The table gives minimum direct gap and interlayer binding energy for 9 sheets that contain tellurium, calculated with rev-vdW-DF2 in Quantum ESPRESSO 7.5.

```
crystal                                form  minimum direct gap (eV)  binding energy of the two layers (J/m²)
Bi2Te2Se            turned 180°, Te over Se                     0.74                                    0.164
PbBi2Te4               parallel, Te over Bi                     0.75                                    0.280
SnBiSbTe4              parallel, Te over Sb                     0.54                                    0.282
WTe2          turned 180°, Te over a hollow                     1.10                                    0.283
MoTe2         turned 180°, Te over a hollow                     1.08                                    0.289
GeBi2Te4   turned 180°, Te over a deeper Te                     0.71                                    0.298
MoTeSe              turned 180°, Te over Mo                     0.72                                    0.351
SnSb2Te4      parallel, Te over a deeper Te                     0.35                                    0.352
WTeSe                turned 180°, Te over W                     0.83                                    0.364
```

- In this set, the interlayer binding energy does not follow the minimum direct gap in any clear way.
- WTe2 has the largest minimum direct gap in the table, at 1.10 eV, and SnSb2Te4 the smallest, at 0.35 eV.
- The minimum direct gap hardly differs between Bi2Te2Se and PbBi2Te4, 0.74 eV and 0.75 eV. Their interlayer binding energy does: 0.164 J/m² and 0.280 J/m².